Computed electron affinity and band gap of films with (11-20) faces

Below are the electron affinity and band gap of 17 films with (11-20) faces. All values were calculated with LAK using VASP. The crystal structures had been relaxed with PBE before these calculations.

```
crystal,crystal structure,film,electron affinity (eV),band gap (eV)
BiSb(11-20),R3m,4.5 Å,4.29,0.1
Al2GaSb2As(11-20),P3m1,6.4 Å,4.66,0.5
BP(11-20),wurtzite,4.8 Å,5.51,0.5
In2BiSb(11-20),R3m,9.5 Å,3.86,0.6
B2PN(11-20),R3m,7.3 Å,4.53,0.7
Al2SbP(11-20),R3m,16.6 Å,4.00,0.9
Si(11-20),R-3,"11.8 Å, H-capped",3.71,1.1
B2SbAs(11-20),P3m1,3.6 Å,4.17,1.2
Al2BiAs(11-20),P3m1,8.6 Å,3.48,1.3
GaAlP2(11-20),R3m,11.7 Å,4.12,1.9
In2PN(11-20),P3m1,3.9 Å,3.71,1.9
Mg2AsI(11-20),R3m,8.8 Å,3.42,1.9
AlGaInP3(11-20),P3m1,8.0 Å,3.90,2.0
SiGe2Sn(11-20),R3m,"4.2 Å, H-capped",2.91,2.3
Al2AsP(11-20),P3m1,7.9 Å,3.62,2.4
MgCdTe2(11-20),R3m,9.3 Å,3.42,2.4
CsRbICl(11-20),R3m,7.7 Å,1.51,3.8
```

With 3.8 eV, CsRbICl(11-20) has the largest band gap listed, while BiSb(11-20) has the smallest at 0.1 eV. The table shows a tendency for a larger electron affinity to go along with a smaller band gap.

B2SbAs(11-20) and In2BiSb(11-20) go against this tendency. The electron affinity of B2SbAs(11-20) is larger (4.17 eV against 3.86 eV), but its band gap is larger (1.2 eV against 0.6 eV). Averaged over the 5 crystals that contain antimony, the band gap is 0.7 eV. For the rest it is 1.8 eV.